**Ionisation energy and electron affinity of films with (11-20) faces that contain nitrogen from calculation**

We calculated the ionisation energy and electron affinity of 8 films with (11-20) faces that contain nitrogen with PBEsol in VASP 6.6.1, and the table collects the results.

| crystal | crystal structure | film | ionisation energy (eV) | electron affinity (eV) |
|---|---|---|---|---|
| ScAl2InN4(11-20) | P3m1 | 5.0 Å | 4.779 | 3.583 |
| ScBN2(11-20) | P3m1 | 6.1 Å | 2.758 | 1.548 |
| B2PN(11-20) | P3m1 | 4.3 Å | 5.377 | 5.306 |
| YAlN2(11-20) | P3m1 | 8.6 Å | 3.895 | 2.065 |
| Cd3Ge5Pb2N10(11-20) | – | 8 Å, Pb at the surface | 4.670 | 4.163 |
| AlGaB2N4(11-20) | P3m1 | 7.2 Å | 5.138 | 2.958 |
| ScAlGaN3(11-20) | P3m1 | 4.8 Å | 4.511 | 3.122 |
| AlIn2Sb2N(11-20) | P3m1 | 6.2 Å | 4.779 | 4.643 |

Of all entries, B2PN(11-20) has the largest electron affinity (5.306 eV) and ScBN2(11-20) has the smallest (1.548 eV). A higher ionisation energy tends to go with a larger electron affinity in this table. The tendency does not hold for AlGaB2N4(11-20) and Cd3Ge5Pb2N10(11-20). Although AlGaB2N4(11-20) has the higher ionisation energy, 5.138 eV compared with 4.670 eV, its electron affinity of 2.958 eV is smaller than the 4.163 eV of Cd3Ge5Pb2N10(11-20). Of the crystals listed, 3 contain scandium. Their mean electron affinity is 2.751 eV, compared with 3.827 eV for the others.